Calculations with PET-MAD-S 1.6 in UPET supplied the change in volume per atom and distance to the site's neighbours for the 16 gallium-doped crystals that contain copper listed here.

| crystal | crystal structure | defect | change in volume (%) | mean distance to neighbours (Å) |
|---|---|---|---|---|
| Mg3CuO4 | Pm-3m | Ga-doped, cell of 32 atoms | 1.091 | 1.99 |
| CdCu2GeSe4 | I-42m | Ga-doped, cell of 32 atoms | -0.196 | 2.42 |
| Al4Cu | I4/mmm | Ga-doped, cell of 25 atoms | 0.172 | 2.83 |
| ZnCu | R-3m | Ga-doped, cell of 32 atoms | 0.384 | 2.62 |
| Ni2CuSn | Amm2 | Ga-doped, cell of 32 atoms | -1.463 | 2.58 |
| CuSn2Sb3 | Cc | Ga-doped, cell of 36 atoms | -1.391 | 2.69 |
| LaCuSi | P6_3/mmc | Ga-doped, cell of 24 atoms | 0.448 | 2.49 |
| Cu2HgSnS4 | I-42m | Ga-doped, cell of 32 atoms | -1.749 | 2.30 |
| Co2CuS4 | spinel | Ga-doped, cell of 28 atoms | 1.526 | 2.29 |
| Cu2ZnSnS4 | I-4 | Ga-doped, cell of 32 atoms | 0.360 | 2.32 |
| Al2Cu | Immm | Ga-doped, cell of 27 atoms | 0.095 | 2.74 |
| YCu | CsCl type | Ga-doped, cell of 32 atoms | 0.671 | 3.04 |
| CaCuO2 | P4/mmm | Ga-doped, cell of 32 atoms | 0.914 | 1.89 |
| CuPdSi2Ge2 | R3m | Ga-doped, cell of 24 atoms | 0.266 | 2.76 |
| CuAuSn2 | R3 | Ga-doped, cell of 24 atoms | 0.164 | 2.80 |
| InCuSe2 | I-42d | Ga-doped, cell of 32 atoms | -1.436 | 2.46 |

Knowing the change in volume per atom of one of these crystals says little about its distance to the site's neighbours.